**Mean nearest-neighbour distance and formation energy of crystals that contain nickel**

The table lists the mean nearest-neighbour distance and formation energy of 11 crystals that contain nickel, calculated with PBE in VASP 6.6.1.

```
crystal     structure  mean nearest-neighbour distance (Å)  formation energy (eV/atom)
Ni3Cu3Si2        R-3m                                2.428                     -0.2195
HfNi2Sb      P6_3/mmc                                2.591                     -0.5287
NiCu3Ru          I4mm                                2.532                      0.1599
Ni4SiGe         P-6m2                                2.354                     -0.3835
FeNiO2           P3m1                                2.118                     -0.6736
FeNi2Ir         P-3m1                                2.538                      0.0416
Ni3PtGe4       P2_1/m                                2.392                     -0.3458
La2CdNiSb4      P-4m2                                3.010                     -0.6897
MnNiSb          I-4m2                                2.567                     -0.1541
NiRu2Si6         Immm                                2.351                     -0.3570
NiMo5           P-6m2                                2.689                      0.3332
```

Knowing the mean nearest-neighbour distance says little here about the formation energy. Of these crystals, La2CdNiSb4 has the largest mean nearest-neighbour distance, at 3.010 Å, and FeNiO2 the smallest mean nearest-neighbour distance, at 2.118 Å.